**Elastic constant C44 and elastic constant C33 for a set of crystals that contain molybdenum**

The table covers 12 crystals that contain molybdenum. Each row gives elastic constant C44 and elastic constant C33 as calculated with PET-OMat-S, using UPET 0.3.1.

```
crystal,structure,C44 (GPa),C33 (GPa)
NbMo,R-3m,12.96,334
TaNbMo,P3m1,62.70,239
ZrNb2MoN4,P3m1,176.24,568
ZrTi3MoN5,R3m,171.19,397
ZrHf2MoN4,P4mm,57.68,507
BaMoB2O6,R-3,23.01,97
VMoN2,R-3m,142.44,352
TaMoC2,P-3m1,191.09,583
NbMo2CN2,P-6m2,198.79,767
HfNb3Mo2C3,P3m1,64.30,370
TiAl4Ag2Mo,P4/mmm,54.67,136
RuMoN2,R-3m,138.34,432
```

Crystals with a higher elastic constant C44 mostly have a higher elastic constant C33 as well, though not without exception. VMoN2 and ZrHf2MoN4 go against this: VMoN2 has the higher elastic constant C44 (142.44 GPa against 57.68 GPa), yet its elastic constant C33 is lower, 352 GPa against 507 GPa.